The table below lists the distance to the site's neighbours, substitution energy and change in volume per atom of 7 point defects in crystals that contain aluminium, all calculated with PET-MAD-S 1.6 in UPET 0.3.1.

\begin{tabular}{lrrrrr}
\hline
crystal & crystal structure & defect & mean distance to neighbours (Å) & substitution energy (eV) & change in volume (\%) \\
\hline
Al & I4/mmm & Pb-doped, cell of 36 atoms & 2.976 & 1.5 & 3.10 \\
AlCo & CsCl type & Pb-doped, cell of 32 atoms & 2.538 & 3.9 & 3.51 \\
AlInSbP & R3m & Si-doped, cell of 28 atoms & 2.534 & 1.4 & 0.63 \\
AlInAsP & Pm & Mg-doped, cell of 24 atoms & 2.518 & -0.1 & -0.61 \\
AlGa4Sb5 & R3m & Ge-doped, cell of 30 atoms & 2.453 & 0.5 & -1.57 \\
AlGaSbAs & R3m & Si-doped, cell of 28 atoms & 2.400 & 0.7 & -1.99 \\
AlInCdO4 & Imma & Ga-doped, cell of 28 atoms & 1.927 & -0.5 & -2.39 \\
\hline
\end{tabular}

Most crystals with a larger change in volume per atom also show a higher substitution energy, but this holds as a tendency rather than a rule. An example that breaks the trend is Mg-doped AlInAsP, which has a larger change in volume per atom than Si-doped AlGaSbAs (−0.61 % and −1.99 %) but a substitution energy that is lower (−0.1 eV and 0.7 eV). In the substitution energy column the two ends are Pb-doped AlCo and Ga-doped AlInCdO4: Pb-doped AlCo has the highest substitution energy with 3.9 eV, and Ga-doped AlInCdO4 the lowest substitution energy with −0.5 eV. Averaged over the 3 crystals that contain indium, the substitution energy is 0.3 eV. For the remaining crystals the average is 1.6 eV.